The following table gives calculated density and mean nearest-neighbour distance for 6 crystals of space group I4/mmm that contain phosphorus. The calculations used LDA and were carried out with SIESTA 5.4.2. The mean atomic mass is not a calculated result. It follows directly from the chemical formula.

| crystal | density (g/cm³) | mean nearest-neighbour distance (Å) | mean atomic mass (u) |
|---|---|---|---|
| P | 3.46 | 2.37 | 30.97 |
| Ca4PI5 | 3.76 | 2.92 | 82.58 |
| CsRe2P2 | 8.88 | 2.63 | 113.46 |
| FeP | 6.03 | 2.28 | 43.41 |
| WP2 | 10.16 | 2.59 | 81.93 |
| SrRu2P2 | 6.80 | 2.49 | 70.34 |

- Crystals with a higher mean atomic mass tend to have a larger mean nearest-neighbour distance as well, although the relation is not strict.
- One case that departs from this is CsRe2P2, whose mean atomic mass of 113.46 u exceeds the 82.58 u of Ca4PI5, while its mean nearest-neighbour distance of 2.63 Å is smaller than the 2.92 Å of Ca4PI5.
- Ca4PI5 shows the largest mean nearest-neighbour distance in the set, 2.92 Å, while FeP shows the smallest, 2.28 Å.